### Computed minimum direct gaps for crystals that contain lanthanum

Using GPAW, the minimum direct gaps were calculated at the PBE0@PBE level for 10 crystals that contain lanthanum, and the values are summarised in the following table. The crystal structures used in these calculations had previously been relaxed with PBEsol. Unlike the other columns, the mean atomic mass is obtained from the formula rather than from the calculations.

| crystal | minimum direct gap (eV) | mean atomic mass (u) |
|---|---|---|
| LaP3O9 (C222_1) | 8.383 | 28.91 |
| LaYSi2O7 (C2) | 7.539 | 36.00 |
| NaLaZr2O6 (Imm2) | 6.511 | 44.03 |
| NaLaZr2O6 (Cm) | 6.433 | 44.03 |
| LaNbO4 (P-4m2) | 4.699 | 49.30 |
| La2O3 (P-3m1) | 6.575 | 65.16 |
| La2SO2 (P-3m1) | 5.567 | 68.38 |
| LaTaN2O (Fmmm) | 2.470 | 72.77 |
| La2S3 (P-3m1) | 3.913 | 74.80 |
| La2Se3 (P-3m1) | 3.296 | 102.95 |

LaP3O9 shows the largest minimum direct gap (8.383 eV) and LaTaN2O the smallest (2.470 eV). In general, the mean atomic mass tends to be lower where the minimum direct gap is larger.

La2O3 and NaLaZr2O6 (Cm) depart from this pattern: with 6.575 eV against 6.433 eV, La2O3 has the larger minimum direct gap, yet its mean atomic mass of 65.16 u is higher than the 44.03 u found for NaLaZr2O6 (Cm). The minimum direct gap diminishes with each step down the group in the series La2O3 6.575 eV, La2S3 3.913 eV, La2Se3 3.296 eV, in which all other elements are kept the same.